## Table of maximum atomic spin moments for crystals of four elements

Listed are 13 crystals of four elements with their maximum atomic spin moments, as calculated by r2SCAN in VASP. The geometries were taken from an earlier relaxation with PBE+U. Mean atomic masses are given for reference and were obtained from the formulae, not from the calculations.

| crystal | structure | mean atomic mass (u) | max. spin moment of an atom (μB) |
|---|---|---|---|
| LiNiBO3 | Cc | 20.7 | 1.69 |
| Mg3NiSi4O12 | C2 | 21.8 | 1.72 |
| Li3VCr3O8 | C2/m | 23.7 | 2.84 |
| MnCrP2O8 | P2_1/m | 24.7 | 3.79 |
| NaCaVO4 | Cmcm | 25.4 | 0.00 |
| CaCo2Ge2O8 | Cc | 33.2 | 2.99 |
| SrMnCrO4 | Pmmn | 36.9 | 3.71 |
| NaNiSbO4 | Imma | 38.2 | 1.67 |
| Sr2NiGe2O7 | P2_12_12 | 40.9 | 1.69 |
| BaNiGeO4 | P2_12_12_1 | 47.5 | 1.64 |
| CoAgSnO4 | Imma | 49.9 | 0.00 |
| Ba6Y2Fe4O15 | C2 | 54.3 | 3.96 |
| GaTl2NiF7 | Imma | 60.9 | 1.78 |

LiNiBO3 and NaNiSbO4 have nearly the same maximum atomic spin moment (1.69 μB and 1.67 μB) but clearly different values of the mean atomic mass (20.7 u and 38.2 u). No clear relation between the maximum atomic spin moment and the mean atomic mass is found in this table. A mean maximum atomic spin moment of 3.45 μB is obtained for the 3 crystals that contain chromium, compared with 1.71 μB for the rest. These results do not show that every crystal listed can be made. Some of them exist only on paper.